# Sheets that contain phosphorus, layer spacing, band gap and mean nearest-neighbour distance

For 6 sheets that contain phosphorus we now have layer spacing, band gap and mean nearest-neighbour distance, calculated at the LDA level in GPAW. They are all in the table.

```
crystal                    form  layer spacing (Å)  band gap (eV)  mean nearest-neighbour distance (Å)
B3P2N                  2 layers              3.360            0.2                                1.580
BP                     4 layers              3.540            0.6                                1.837
CrPI     turned 180°, P over Cr              5.940            0.0                                2.447
TiPI                   2 layers              5.997            0.0                                2.532
MoPBr                  3 layers              6.109            0.0                                2.468
SrPbPI     parallel, Pb over Sr              8.298            0.0                                2.939
```

In most cases the crystal with the larger layer spacing also has the larger mean nearest-neighbour distance. MoPBr and TiPI don't fit this. The layer spacing of MoPBr is larger (6.109 Å vs. 5.997 Å), but its mean nearest-neighbour distance of 2.468 Å is smaller than the 2.532 Å of TiPI. The mean nearest-neighbour distance of SrPbPI is largest in the table at 2.939 Å, while that of B3P2N is smallest at 1.580 Å.